## Results for crystals that contain selenium: band gaps

Below are 12 crystals that contain selenium. Their band gaps come from PBE+D4 calculations run in CP2K 2026.2. The crystal structures were relaxed beforehand with PBEsol, a different method from the one used for these values. Unlike the other columns, the mean atomic mass comes from the formula, not from the calculations.

| crystal | structure | mean atomic mass (u) | band gap (eV) |
|---|---|---|---|
| KLiSe2 | P6_3/mmc | 51.0 | 0.75 |
| LiBTeSe | Pmm2 | 56.1 | 0.00 |
| Zn3SeS2 | Imm2 | 56.5 | 1.79 |
| RbLiSe2 | P6_3/mmc | 62.6 | 0.91 |
| K2Se3 | Cmc2_1 | 63.0 | 0.67 |
| CsLiSe2 | P6_3/mmc | 74.4 | 1.05 |
| Zn4Te2SeS | Amm2 | 78.5 | 0.94 |
| MgZnCd2Se4 | P3m1 | 78.8 | 1.00 |
| MgCd4Se4S | Imm2 | 82.2 | 0.94 |
| CsGaSe3 | P2_1/c | 87.9 | 1.67 |
| ZnHgSeS | R3m | 94.3 | 0.26 |
| ZnHgTeSe | R3m | 118.1 | 0.00 |

The series KLiSe2 0.75 eV, RbLiSe2 0.91 eV, CsLiSe2 1.05 eV differs in one element only, taken from successive rows of one group. The band gap rises throughout. Sorted by mean atomic mass, the crystals show no clear pattern in their band gaps. Calculations of this kind do not show whether all of these crystals can be made. Some of them exist only on paper.